## Calculated volume per atom and density of crystals of space group R-3

For 9 crystals of space group R-3, the table lists volume per atom and density as calculated at the PET-OMat-S level in UPET. Unlike the other columns, the mean atomic mass is fixed by the formula.

```
crystal   volume per atom (Å³)  mean atomic mass (u)  density (g/cm³)
Li3FeF6                 10.923                  19.1              2.9
Si5P6O25                12.401                  20.2              2.7
MgMnO3                  10.083                  25.4              4.2
NbAl10W                 15.864                  45.5              4.8
PdPtF6                  13.931                  51.9              6.2
LiMo6S8                 18.383                  55.9              5.1
TiIrO3                  11.013                  57.6              8.7
LuMo6S8                 17.905                  67.1              6.2
Sr3Au2                  33.895                 131.4              6.4
```

As a rule, a higher mean atomic mass goes with a larger volume per atom in this table, with some exceptions. TiIrO3 goes against this. Its mean atomic mass is higher than that of NbAl10W (57.6 u against 45.5 u), yet its volume per atom is smaller (11.013 Å³ against 15.864 Å³). Among the 3 entries that contain oxygen, the volume per atom averages 11.166 Å³. The remaining crystals average 18.483 Å³. Sr3Au2 has the largest volume per atom in the table, at 33.895 Å³, and MgMnO3 the smallest, at 10.083 Å³.